**Calculated band gap, electron affinity and ionisation energy of sheets that contain molybdenum**

For each of 6 sheets that contain molybdenum, the file records the band gap, electron affinity and ionisation energy as calculated with HSE06@PBE using GPAW 26.7.0. Before these calculations, all geometries had been optimised using LDA.

```
crystal    band gap (eV)  electron affinity (eV)  ionisation energy (eV)
WMoS4               2.42                    3.56                   5.979
W3MoSe2S6           2.41                    3.35                   5.762
MoS2                2.39                    3.65                   6.037
WMo3Se2S6           2.39                    3.46                   5.841
WMoSeS3             2.37                    3.43                   5.801
MoSe2               2.07                    3.32                   5.389
```

Ordering the table by ionisation energy gives precisely the order obtained by electron affinity.